Maximum gap near the Fermi level and maximum atomic spin moment of point defects in crystals that contain indium

Calculations with PBE in Quantum ESPRESSO give the maximum gap near the Fermi level and maximum atomic spin moment of the 17 point defects in crystals that contain indium shown in the table.

| crystal | crystal structure | defect | max. gap near the Fermi level (eV) | max. spin moment of an atom (μB) |
|---|---|---|---|---|
| AlGa4InN6 | P3m1 | Ga vacancy (site 1 of 4), cell of 35 atoms | 0.3 | 0.52 |
| ScGaIn2O6 | R3 | Sr-doped, cell of 40 atoms | 2.0 | 0.08 |
| GaInS3 | Cm | 16.7% Ti | 0.9 | 0.58 |
| Al3Ga2InN6 | Cm | N vacancy (next to 3 Al and 1 Ga), cell of 35 atoms | 1.7 | 0.07 |
| VInB2O6 | R-3 | Sn-doped, cell of 40 atoms | 2.5 | 1.78 |
| Al4GaInN6 | P3m1 | Hg-doped, cell of 36 atoms | 1.3 | 0.16 |
| AlGaIn2N4 | Pm | N interstitial, cell of 33 atoms | 0.5 | 0.22 |
| InAgO2 | R-3m | Ag vacancy, cell of 27 atoms | 0.6 | 0.08 |
| Al2GaInN4 | Cm | Ga vacancy (site 1 of 2), cell of 31 atoms | 0.6 | 0.49 |
| GaInCdO4 | Imma | Cd vacancy, cell of 27 atoms | 0.7 | 0.46 |
| Al2Ga3InN6 | P3m1 | Ga vacancy (site 2 of 3), cell of 35 atoms | 0.5 | 0.54 |
| Ga3InO6 | Cm | Ga vacancy (site 1 of 3), cell of 29 atoms | 0.8 | 0.57 |
| GaInO3 | R32 | Ga vacancy, cell of 39 atoms | 1.5 | 0.32 |
| AlIn3N4 | Pm | In vacancy (site 2 of 3), cell of 31 atoms | 0.2 | 0.49 |
| InAlN2 | P3m1 | Al vacancy, cell of 35 atoms | 0.6 | 0.49 |
| CrInH2O4 | Pm | Hg-doped, cell of 32 atoms | 1.1 | 2.23 |
| AlGaInP3 | Imm2 | Sn-doped, cell of 30 atoms | 0.7 | 0.09 |

Across the table, maximum atomic spin moment does not follow maximum gap near the Fermi level in any evident way. The maximum gap near the Fermi level averages 1.3 eV among the 7 crystals that contain oxygen and 0.7 eV among the rest.